The table below holds 13 phosphorus-doped crystals. Its columns give the distance to the site's neighbours, substitution energy and maximum gap near the Fermi level. The values come from calculations with PBEsol in VASP 6.6.1.

\begin{tabular}{lrrrrr}
\hline
crystal & crystal structure & defect & mean distance to neighbours (Å) & substitution energy (eV) & max. gap near the Fermi level (eV) \\
\hline
Al2SbAs & P3m1 & P-doped, cell of 36 atoms & 2.4371 & -0.1 & 0.27 \\
SiGe & I-4m2 & P-doped, cell of 30 atoms & 2.3761 & 0.4 & 0.35 \\
TiSiC2 & R3m & P-doped, cell of 28 atoms & 2.2906 & 0.7 & 0.96 \\
Zn2TeSe & P3m1 & P-doped, cell of 36 atoms & 2.2973 & 0.8 & 0.56 \\
SiSn5C6 & P31m & P-doped, cell of 36 atoms & 2.4390 & 0.9 & 1.21 \\
Zn2CdTeS2 & P3m1 & P-doped, cell of 36 atoms & 2.4063 & 1.4 & 0.22 \\
SiC & P6\_3mc & P-doped, +1\% biaxial strain in the (0001) plane, cell of 32 atoms & 1.8448 & 1.9 & 1.86 \\
MoS2 & – & P-doped, sheet, cell of 36 atoms & 2.4259 & 2.1 & 1.76 \\
MgTe & wurtzite & P-doped, cell of 36 atoms & 2.4872 & 2.1 & 2.35 \\
LaS2 & P2\_1/c & P-doped, cell of 24 atoms & 2.9341 & 2.9 & 0.24 \\
HfSO & P2\_13 & P-doped, cell of 24 atoms & 2.9076 & 3.1 & 1.91 \\
C & I4\_1/amd & P-doped, −1\% biaxial strain in the (001) plane, cell of 32 atoms & 1.7001 & 6.5 & 3.12 \\
BN & zinc blende & P-doped, cell of 54 atoms & 1.7720 & 7.0 & 3.42 \\
\hline
\end{tabular}

Crystals with a higher substitution energy mostly have a larger maximum gap near the Fermi level as well. This is a tendency, not a strict rule. An exception appears with P-doped LaS2 and P-doped SiSn5C6. Of the two, P-doped LaS2 has the higher substitution energy: 2.9 eV versus 0.9 eV. Its maximum gap near the Fermi level, however, is smaller: 0.24 eV versus 1.21 eV. P-doped Zn2CdTeS2 and P-doped SiGe give another counterexample. Here P-doped Zn2CdTeS2 has a higher substitution energy than P-doped SiGe, at 1.4 eV versus 0.4 eV. But the maximum gap near the Fermi level of P-doped Zn2CdTeS2 is smaller, at 0.22 eV versus 0.35 eV. Each defect is neutral. The reference for its energy is exchange of atoms with the pure elements.